# Point defects in crystals that contain carbon: outward shift of the neighbours, maximum shift of a host atom and defect formation energy

The table lists the outward shift of the neighbours, maximum shift of a host atom and defect formation energy of 12 point defects in crystals that contain carbon. All values were calculated with PET-MAD-S 1.6 in UPET.

| crystal | crystal structure | defect | mean outward shift of neighbours (Å) | max. shift of a host atom (Å) | defect formation energy (eV) |
|---|---|---|---|---|---|
| SnGeSiC | P3m1 | Sn vacancy, cell of 35 atoms | 0.34 | 0.34 | 3.861 |
| Si9C | I-4m2 | C vacancy, cell of 49 atoms | 0.32 | 0.38 | 0.377 |
| LaYNi2C4 | Pmm2 | Y vacancy, cell of 31 atoms | 0.15 | 0.26 | 3.244 |
| ZrHf2C2N | P3m1 | Zr vacancy, +2.4% biaxial strain in the (0001) plane, cell of 23 atoms | 0.11 | 0.14 | 6.305 |
| Zr2CN | P4/mmm | Zr vacancy (next to 5 C and 1 N), cell of 47 atoms | 0.08 | 0.13 | 7.274 |
| WC | WC type | W vacancy, +0.5% biaxial strain in the (0001) plane, cell of 35 atoms | 0.05 | 0.10 | 4.863 |
| Hf2CN | R-3m | N vacancy, cell of 27 atoms | 0.04 | 0.05 | 3.723 |
| HfTa3C4 | R-3m | Hf-on-Ta antisite, +3% biaxial strain in the (111) plane, cell of 32 atoms | 0.03 | 0.03 | −1.023 |
| TiNbAlC | P-3m1 | Nb-on-Ti antisite, cell of 32 atoms | 0.01 | 0.03 | 0.213 |
| HfAl2W3C2 | P3m1 | Hf-on-W antisite (site 3 of 3), cell of 32 atoms | 0.01 | 0.13 | −2.075 |
| Hf4TiCN4 | R3m | C-on-N antisite (site 3 of 4), cell of 30 atoms | −0.02 | 0.03 | 1.204 |
| HfTaC2 | R-3m | Ta-on-Hf antisite, cell of 28 atoms | −0.04 | 0.04 | 0.922 |

The outward shift of the neighbours of the Sn vacancy in SnGeSiC is the largest in this set, at 0.34 Å. At the other end, the Ta-on-Hf antisite in HfTaC2 has an outward shift of the neighbours of −0.04 Å. There is a tendency for outward shift of the neighbours and maximum shift of a host atom to move in the same direction. Crystals with a larger outward shift of the neighbours mostly show a larger maximum shift of a host atom.

An example against the trend is the N vacancy in Hf2CN. Its outward shift of the neighbours of 0.04 Å exceeds the 0.01 Å of the Hf-on-W antisite in HfAl2W3C2. Its maximum shift of a host atom of 0.05 Å is nonetheless smaller than that of the Hf-on-W antisite in HfAl2W3C2, which is 0.13 Å. Splitting the table helps here. The 6 crystals that contain hafnium average 0.02 Å in outward shift of the neighbours, and the rest average 0.16 Å.

All defects are neutral. Their energies refer to atoms exchanged with the pure elements.